### Computed volume per atom, effective electron mass and band gap of crystals of 5 elements

VASP was used to compute the volume per atom, effective electron mass and band gap of 9 crystals of 5 elements with PBEsol. The table collects the results.

```
crystal              volume per atom (Å³)  electron mass (mₑ)  band gap (eV)
Y2Sc2AlInN6 (P2/m)                  12.12               0.359            0.7
YBiSbBrO4 (I4/mmm)                  16.33               0.232            0.8
Zn3AlGa2In3O12 (Cm)                 11.55               0.209            1.4
KNaLi6Pb2O8 (P1)                    11.99               0.423            1.5
CaScPbBiO6 (F-43m)                  13.83               0.485            2.2
Mg3ZnSi2Sn2O12 (R3)                 10.08               0.329            3.1
Mg2AlInP2O10 (P2_1)                 13.25               0.541            3.8
CsK3P2O6F2 (Pmn2_1)                 17.72               0.506            4.4
NaLiAl2Si4O12 (C2)                  10.01               0.441            5.4
```

The effective electron mass ranges from 0.209 mₑ for Zn3AlGa2In3O12 up to 0.541 mₑ for Mg2AlInP2O10. In most cases, the crystal with the larger effective electron mass also has the larger band gap. Not every crystal fits. Y2Sc2AlInN6 has a larger effective electron mass than Zn3AlGa2In3O12, 0.359 mₑ against 0.209 mₑ. Yet its band gap is smaller, 0.7 eV against 1.4 eV. The same happens with KNaLi6Pb2O8 and Mg3ZnSi2Sn2O12. Of the two, KNaLi6Pb2O8 has the larger effective electron mass (0.423 mₑ against 0.329 mₑ). Its band gap, though, is smaller: 1.5 eV against 3.1 eV.